I computed the band gaps of 7 crystals with the rock-salt structure at the G0W0@PBE level with VASP, and the table below summarizes the values. All calculations used structures that had previously been relaxed with PBEsol. I derived the mean atomic mass from the chemical formula, not from the calculations.

```
crystal  mean atomic mass (u)  band gap (eV)
AlN                      20.5          6.258
NaBr                     51.4          6.740
MgO                      20.2          7.223
LiCl                     21.2          9.067
NaH                      12.0          6.139
CsBr                    106.4          6.895
CsH                      67.0          4.224
```

In this table I see no clear relation between the mean atomic mass and the band gap. LiCl has the largest band gap in the table, at 9.067 eV, while the smallest band gap, 4.224 eV, belongs to CsH.